### Table of surface energy and mean nearest-neighbour distance for films that contain cadmium

Each of the 9 films that contain cadmium in the table was calculated with PET-MAD-S 1.6 in UPET, and the rows give the resulting surface energy and mean nearest-neighbour distance.

| crystal | crystal structure | film | surface energy (J/m²) | mean nearest-neighbour distance (Å) |
|---|---|---|---|---|
| HgCdTe2(11-20) | P3m1 | 9.2 Å | 0.21 | 2.79 |
| HfCd(110) | P4/nmm | 6.4 Å | 1.67 | 3.01 |
| Cd2AsCl(11-20) | P3m1 | 6.7 Å | 0.26 | 2.55 |
| Cd2SeS(11-20) | R3m | 8.6 Å | 0.39 | 2.52 |
| CdCu2Sn(11-20) | P-6m2 | 8.4 Å | 0.93 | 2.55 |
| Hf4CdPt(100) | C2/m | 5.8 Å | 2.83 | 2.84 |
| Cd4HgTe4Se(100) | Imm2 | 6.8 Å | 0.29 | 2.73 |
| CdHgS2(11-20) | P3m1 | 6.2 Å | 0.34 | 2.46 |
| LiCdCu2(10-10) | P6_3/mmc | 11.0 Å | 1.30 | 2.50 |

The mean nearest-neighbour distance spans from 2.46 Å for CdHgS2(11-20) to 3.01 Å for HfCd(110). Between the mean nearest-neighbour distance and the surface energy, no consistent trend can be seen here.